**A table of volume per atom and lattice parameter c for crystals of the NiAs type**

We calculated the volume per atom and lattice parameter c for 13 crystals of the NiAs type, using SevenNet-l3i5 in SevenNet 0.13.0, and collected the results in the table that follows. Keep in mind that the mean atomic mass is fixed by the formula and isn't calculated.

```
crystal  volume per atom (Å³)  mean atomic mass (u)  c (Å)
NaSb                     29.0                    72   5.58
GeSn                     25.1                    96   6.98
AuSn                     23.9                   158   5.82
PdBi                     23.2                   158   5.74
RhBi                     21.7                   156   5.75
CrSb                     20.5                    87   5.83
ZnAu                     19.3                   131   5.60
ZrS                      17.9                    62   7.27
TaAs                     17.6                   128   7.02
ZnS                      16.8                    49   5.92
TiS                      14.8                    40   6.47
CuIr                     13.6                   128   8.66
NiCu                     11.2                    61   8.27
```

NaSb comes out with the largest volume per atom in the table, 29.0 Å³, while NiCu has the smallest, 11.2 Å³. Looking across the table, a larger volume per atom tends to come with a smaller lattice parameter c. An exception is GeSn: its volume per atom is larger than that of ZnAu (25.1 Å³ against 19.3 Å³), yet its lattice parameter c is larger (6.98 Å against 5.60 Å).